Here are the calculated Poisson's ratio, bulk modulus and transverse speed of sound for 8 crystals that contain iron, obtained with EAM in LAMMPS. The mean atomic mass is not an output of the calculations but is fixed by the formula.

```
crystal              Poisson's ratio  bulk modulus (GPa)  transverse speed of sound (km/s)  mean atomic mass (u)
FeNi2 (CdI2 type)             0.3197               154.7                               2.7                 57.74
Fe3Co4Ni5 (P4/mmm)            0.3300               160.2                               2.7                 58.06
FeNi5 (Pmmm)                  0.2908               219.4                               3.4                 58.22
Fe3Co3Ni5Pt (Pm)              0.3438               170.2                               2.4                 69.41
Fe2Ni9Pt (Cmmm)               0.3222               179.4                               2.6                 69.58
FeNi2Pd (R3m)                 0.3413               146.7                               2.3                 69.91
Fe4Ni2PdPt (P4/mmm)           0.3625               154.4                               2.1                 80.28
FeNiAu2 (P4/mmm)              0.3757               148.0                               1.6                127.12
```

FeNi5 has the highest transverse speed of sound in the table (3.4 km/s). The lowest transverse speed of sound belongs to FeNiAu2 (1.6 km/s). There is a tendency for the transverse speed of sound to be lower in crystals whose Poisson's ratio is higher. Compare Fe3Co4Ni5 with Fe2Ni9Pt: Poisson's ratio 0.3300 against 0.3222, transverse speed of sound 2.7 km/s against 2.6 km/s. The Poisson's ratio of Fe3Co4Ni5 is higher, and still its transverse speed of sound is higher.